Point defects in crystals that contain carbon, calculated gap between filled and empty levels and substitution energy

The table lists the gap between filled and empty levels and substitution energy of 11 point defects in crystals that contain carbon, calculated with r2SCAN in the unnamed code.

| crystal | crystal structure | defect | gap between filled and empty levels (eV) | substitution energy (eV) |
|---|---|---|---|---|
| HfSi4C5 | I-4 | N-doped, cell of 40 atoms | 0.000 | -0.38 |
| Cd2AgCCl | P4mm | Ni-doped, cell of 30 atoms | 0.418 | 0.07 |
| SiC | P6_3mc | Na-doped, cell of 32 atoms | 0.000 | 6.79 |
| CaC2 | C2/m | B-doped, cell of 24 atoms | 1.103 | 2.62 |
| HfSiC2 | P6_3mc | Sb-doped, +0.8% biaxial strain in the (0001) plane, cell of 32 atoms | 0.000 | 2.51 |
| Al2TeC | R3m | Ga-doped, cell of 64 atoms | 0.415 | 0.52 |
| Y2CS | R-3m | N-doped, cell of 28 atoms | 0.000 | -2.64 |
| TiSiC2 | Cm | As-doped, cell of 40 atoms | 0.261 | 2.51 |
| CsAgC2 | P4_2/mmc | Si-doped, cell of 32 atoms | 1.852 | 1.89 |
| K2PtC2 | P-3m1 | N-doped, cell of 30 atoms | 0.000 | -0.59 |
| Al4C3 | R-3m | Sb-doped, cell of 63 atoms | 0.000 | 6.60 |

Sorting by substitution energy gives no clear order in the gap between filled and empty levels. The substitution energy is highest for Na-doped SiC (6.79 eV) and lowest for N-doped Y2CS (-2.64 eV).